The table lists maximum atomic spin moment and density of states near the Fermi level for 7 films with (001) faces, calculated with r2SCAN+rVV10 in the unnamed plane-wave code. These calculations use structures previously relaxed with PBEsol.

| crystal | crystal structure | film | max. spin moment of an atom (μB) | DOS within 0.2 eV of the Fermi level (states/eV per atom) |
|---|---|---|---|---|
| CoRu(001) | Cmcm | 11.7 Å | 1.86 | 1.255 |
| TiCr2S4(001) | C2/m | 15.8 Å | 2.70 | 0.576 |
| Co3B(001) | Pnma | 6.5 Å | 1.81 | 0.734 |
| CoNiRu(001) | P2_1/m | 12.3 Å | 2.00 | 1.233 |
| LaMnSi2(001) | Cmcm | 4.0 Å | 3.39 | 0.464 |
| Ti2CrN3(001) | Immm | 4.4 Å | 2.12 | 0.337 |
| Co2Cu(001) | P2/m | 18.2 Å | 1.97 | 0.655 |

In most cases a higher density of states near the Fermi level comes with a smaller maximum atomic spin moment. Not every pair follows this. For CoRu(001) the density of states near the Fermi level is 1.255 states/eV per atom, for Co3B(001) it is 0.734 states/eV per atom, yet the maximum atomic spin moment of CoRu(001), at 1.86 μB, is larger than the 1.81 μB of Co3B(001). The 4 crystals that contain cobalt have a mean maximum atomic spin moment of 1.91 μB. The others average 2.74 μB.